We calculated the density, formation energy and volume per atom of 12 crystals that contain niobium with PBE, running the unnamed code, and the values are set out in the table below. The mean atomic mass was derived from the formula of each crystal rather than from the calculations.

```
crystal      structure  mean atomic mass (u)  density (g/cm³)  formation energy (eV/atom)  volume per atom (Å³)
Nb3C2             Pnma                    61            8.049                      −0.357                12.491
HfTaNb2C3          R3m                    83           10.707                      −0.652                12.878
Ti2Nb3MoN6          Cm                    46            7.431                      −1.100                10.325
LiNbH3O            P-1                    20            3.171                      −0.624                10.376
Ta2NbSi2Ge4       C222                    89            9.338                      −0.326                15.836
ZrTi3NbN5         I4mm                    40            6.341                      −1.532                10.416
HfTiNbO6          Imm2                    46            7.418                      −2.812                10.329
Nb4AsP3             P1                    67            6.817                      −0.945                16.426
Nb3Ru2N5          R-3m                    55            8.757                      −0.331                10.447
KNb2AlO6        P4/mmm                    35            4.437                      −2.166                13.018
Hf3NbO8          P-4m2                    63            9.311                      −3.120                11.241
TaNb3N4             C2                    64            9.777                      −1.107                10.948
```

- Of all the crystals listed, HfTaNb2C3 had the highest density and LiNbH3O the lowest.
- The mean atomic mass and the density went largely together: a higher mean atomic mass usually came with a higher density.
- One exception was Nb4AsP3: its mean atomic mass was higher than that of Nb3Ru2N5 (67 u against 55 u), yet its density, 6.817 g/cm³, was lower than the 8.757 g/cm³ of Nb3Ru2N5.
- The lower density of Nb4AsP3 came from the space its atoms occupied. Its volume per atom of 16.426 Å³ exceeded the 10.447 Å³ of Nb3Ru2N5 by enough to outweigh the heavier atoms of Nb4AsP3, as density is the mean atomic mass divided by that volume.
- The 3 crystals that contain tantalum had a mean density of 9.941 g/cm³, the others one of 6.859 g/cm³.

As a rule, PBE yields slightly too large volumes and hence slightly too low densities.